Calculations with PET-MAD-S 1.6, performed in UPET 0.3.1, provide the estimated Vickers hardness, longitudinal speed of sound and formation energy of the 7 crystals of space group Cm that contain phosphorus tabulated below.

| crystal | estimated Vickers hardness (GPa) | longitudinal speed of sound (km/s) | formation energy (eV/atom) |
|---|---|---|---|
| GaIn2AsP2 | 5.2 | 4.8 | -0.40 |
| Al5Sb2P3 | 5.7 | 5.9 | -0.48 |
| In8AsP7 | 4.4 | 4.6 | -0.38 |
| Al2Ga4SbAs3P2 | 6.2 | 5.2 | -0.44 |
| In4B2As3P3 | 6.2 | 5.1 | -0.13 |
| Al3GaPN3 | 13.4 | 8.7 | -0.98 |
| AlGaIn4P6 | 5.5 | 5.2 | -0.44 |

As a rule, though not without exceptions, a higher longitudinal speed of sound is accompanied by a lower formation energy. The trend does not hold for all pairs. The longitudinal speed of sound of In4B2As3P3 is higher than that of GaIn2AsP2 (5.1 km/s against 4.8 km/s), but its formation energy is higher (-0.13 eV/atom against -0.40 eV/atom). The formation energy ranges from -0.98 eV/atom for Al3GaPN3 to -0.13 eV/atom for In4B2As3P3.